Calculated with PBEsol in VASP 6.6.1, the maximum gap near the Fermi level and maximum atomic spin moment of 6 tin-doped crystals that contain nitrogen are collected in the table below.

| crystal | crystal structure | defect | max. gap near the Fermi level (eV) | max. spin moment of an atom (μB) |
|---|---|---|---|---|
| AlN | rock salt | Sn-doped, cell of 54 atoms | 3.55 | 0.338 |
| GaBN2 | P3m1 | Sn-doped, cell of 48 atoms | 1.73 | 0.179 |
| Al3GaB2N6 | Cm | Sn-doped, cell of 36 atoms | 2.33 | 0.196 |
| InBiC3N6 | R3c | Sn-doped, cell of 44 atoms | 1.32 | 0.284 |
| Li2PNO2 | Cmc2_1 | Sn-doped, cell of 36 atoms | 4.21 | 0.212 |
| GaNO4 | I-4 | Sn-doped, cell of 24 atoms | 2.05 | 0.299 |

The maximum atomic spin moment and the maximum gap near the Fermi level vary here without an evident connection. Split by whether they contain gallium, the crystals differ in mean maximum atomic spin moment: 0.225 μB for those 3, 0.278 μB for the others. At 0.338 μB, the maximum atomic spin moment of Sn-doped AlN is the largest in the set, and at 0.179 μB, that of Sn-doped GaBN2 is the smallest.